## Values of lattice parameter c and mean nearest-neighbour distance in crystals of space group P31m that contain phosphorus

The following table gives calculated lattice parameter c and mean nearest-neighbour distance for 8 crystals of space group P31m that contain phosphorus. The calculations used r2SCAN+D3(BJ) as implemented in the unnamed code. Whether all of these crystals can be prepared is not shown by such calculations, and several exist only in theory.

\begin{tabular}{lrr}
\hline
crystal & c (Å) & mean nearest-neighbour distance (Å) \\
\hline
B6Sb5P & 5.9369 & 2.124 \\
AlGa2In3P6 & 6.5941 & 2.404 \\
B6SbP5 & 5.4048 & 1.977 \\
Zn6P3BrCl2 & 6.6570 & 2.332 \\
In6Sb2As3P & 7.1818 & 2.628 \\
Al3In3SbAs3P2 & 6.8287 & 2.486 \\
In6SbAs2P3 & 7.0277 & 2.589 \\
Al3Ga2InP6 & 6.3952 & 2.369 \\
\hline
\end{tabular}

The lattice parameter c is largest for In6Sb2As3P, with 7.1818 Å, and smallest for B6SbP5, with 5.4048 Å. Crystals with a larger lattice parameter c generally have a larger mean nearest-neighbour distance as well. Zn6P3BrCl2 has a larger lattice parameter c than AlGa2In3P6 (6.6570 Å against 6.5941 Å), yet its mean nearest-neighbour distance is smaller, at 2.332 Å against 2.404 Å. A mean lattice parameter c of 7.0127 Å applies to the 3 crystals that contain arsenic, while the rest average 6.1976 Å.